Using VASP with r2SCAN+D3(BJ), we obtained the volume per atom and band gap of 6 crystals that contain sulfur, listed in the table below.

| crystal | structure | volume per atom (Å³) | band gap (eV) |
|---|---|---|---|
| BaS2 | I4/mmm | 28.0 | 1.6 |
| In4SeS3 | P1 | 24.6 | 1.5 |
| ZnGa2S4 | I-42m | 20.3 | 2.6 |
| TaNbS4 | Pm | 19.4 | 0.0 |
| ReW3Se4S4 | P3m1 | 19.1 | 0.0 |
| ReWS4 | P2_1/m | 18.3 | 0.0 |

As the band gap grows, the volume per atom tends to grow with it, though not in every case. ZnGa2S4 and BaS2 go against this tendency. ZnGa2S4 has the larger band gap (2.6 eV against 1.6 eV), yet its volume per atom, 20.3 Å³, is smaller than that of BaS2, 28.0 Å³. Of all entries, BaS2 has the largest volume per atom, 28.0 Å³, and ReWS4 the smallest, 18.3 Å³.